The table lists 8 crystals of space group Ima2 that contain nitrogen. For each, it gives the band gap, lattice parameter b and lattice parameter a. All values were calculated with PBE in VASP.

| crystal | band gap (eV) | b (Å) | a (Å) |
|---|---|---|---|
| Ta2NbCN2 | 0.0 | 9.0929 | 5.863 |
| ZnGeN2 | 0.0 | 7.5317 | 5.579 |
| MgSnN2 | 0.0 | 8.2907 | 5.863 |
| Nb2WCN2 | 0.0 | 8.8573 | 5.739 |
| GaInN2 | 0.2 | 6.8106 | 6.795 |
| B2PN | 0.3 | 5.8862 | 5.820 |
| BaCeNCl3 | 1.4 | 6.8370 | 6.222 |
| GaAlN2 | 2.6 | 6.3262 | 6.326 |

The lattice parameter b tends to go against the band gap. Crystals whose band gap is larger mostly have a lattice parameter b that is smaller. BaCeNCl3 and GaInN2 break this trend. BaCeNCl3 has the larger band gap of the two, 1.4 eV against 0.2 eV. Yet its lattice parameter b is larger: 6.8370 Å against 6.8106 Å.